For 12 crystals of space group F-43m that contain oxygen we computed the lattice parameter a, band gap and effective electron mass at the PBEsol level in VASP. The results are given in the following table.

| crystal | a (Å) | band gap (eV) | electron mass (mₑ) |
|---|---|---|---|
| BeWO4 | 7.8358 | 4.6 | 2.9 |
| LaTiAlSnO6 | 7.6677 | 1.9 | 1.4 |
| NaLuCo4O8 | 8.3000 | 0.8 | 0.9 |
| NaLaHfTiO6 | 7.9224 | 2.4 | 0.6 |
| BaCaZrTiO6 | 8.0610 | 2.4 | 0.6 |
| CaScPbBiO6 | 8.2082 | 2.2 | 0.5 |
| KBaZrNbO6 | 8.1816 | 2.3 | 0.5 |
| KCaZrNbO6 | 8.0907 | 2.3 | 0.5 |
| LaTiAlGeO6 | 7.5971 | 2.5 | 0.4 |
| SrSeO4 | 7.4659 | 2.9 | 0.4 |
| BaNaZrBiO6 | 8.3109 | 1.4 | 0.3 |
| BaMgHfTiO6 | 7.9958 | 1.5 | 0.3 |

On the whole, the band gap goes down as the lattice parameter a goes up: where the lattice parameter a is larger, the band gap is mostly smaller. One exception is BaCaZrTiO6 compared with LaTiAlSnO6: BaCaZrTiO6 has the larger lattice parameter a of the two (8.0610 Å against 7.6677 Å), yet its band gap is larger (2.4 eV against 1.9 eV). Of all the crystals listed, BaNaZrBiO6 has the largest lattice parameter a at 8.3109 Å, while SrSeO4 has the smallest at 7.4659 Å. On average, the lattice parameter a is 7.7291 Å for the 3 crystals that contain lanthanum and 8.0500 Å for all others.